Here we look at 6 crystals that contain silicon. Their band gaps, as listed below, are results of calculations with DD-PBE0, performed in the unnamed code. The geometry of each crystal was fixed in advance by a relaxation with HSE06. The mean atomic mass is included for comparison. It is fixed by the formula and is not a computed result.

| crystal | band gap (eV) | mean atomic mass (u) |
|---|---|---|
| Zr3Mn3Ir3SiGe2 (Imm2) | 0.8 | 99.0 |
| Zr3Mn3Ir3Si2Ge (Imm2) | 0.8 | 95.3 |
| ZrMnIrSi (F-43m) | 0.9 | 91.6 |
| Ga4SiGeS2 (I-4) | 1.5 | 55.5 |
| Ga2SiS (I-42d) | 1.9 | 49.9 |
| SiS2 (I-42d) | 4.7 | 30.7 |

In most cases, a crystal whose mean atomic mass is higher has a band gap that is smaller. Of the crystals in the table, 3 contain sulfur. Their mean band gap is 2.7 eV, whereas the remaining crystals have a mean of 0.8 eV.